**Worked example on crystals of space group R-3 that contain sulfur: elastic constant C12, elastic constant C33 and lattice parameter a**

Using SevenNet 0.13.0 with SevenNet-l3i5, the elastic constant C12, elastic constant C33 and lattice parameter a were calculated for each of 9 crystals of space group R-3 that contain sulfur, and the table records the results. Calculations of this kind did not show whether all of these crystals can be made, and some of them exist only on paper.

| crystal | C12 (GPa) | C33 (GPa) | a (Å) |
|---|---|---|---|
| NiMo6S8 | 48 | 216.76 | 9.4701 |
| Mg6TeSO12 | 106 | 216.47 | 8.4949 |
| AlGaS3 | 78 | 151.95 | 6.1373 |
| Al3GaS6 | 55 | 113.89 | 6.0751 |
| Li2NbVS6 | 29 | 110.81 | 6.1272 |
| Li2TaNbS6 | 27 | 105.55 | 6.2356 |
| Li2NbSbS6 | 19 | 58.42 | 6.3003 |
| LiNbS3 | 31 | 47.01 | 6.2599 |
| Li2NbBiS6 | 10 | 38.52 | 6.3098 |

On the whole, the elastic constant C12 was higher where the elastic constant C33 was higher. This did not hold for NiMo6S8 and AlGaS3. Although the elastic constant C33 was higher for NiMo6S8 (216.76 GPa) than for AlGaS3 (151.95 GPa), the elastic constant C12 of NiMo6S8 (48 GPa) was lower than that of AlGaS3 (78 GPa). We also recorded an exception for Li2TaNbS6 against LiNbS3. With elastic constant C33 values of 105.55 GPa and 47.01 GPa, Li2TaNbS6 was the one with the higher elastic constant C33, but its elastic constant C12 (27 GPa) was lower than that of LiNbS3 (31 GPa). The elastic constant C12 was highest for Mg6TeSO12 and lowest for Li2NbBiS6, with values of 106 GPa and 10 GPa.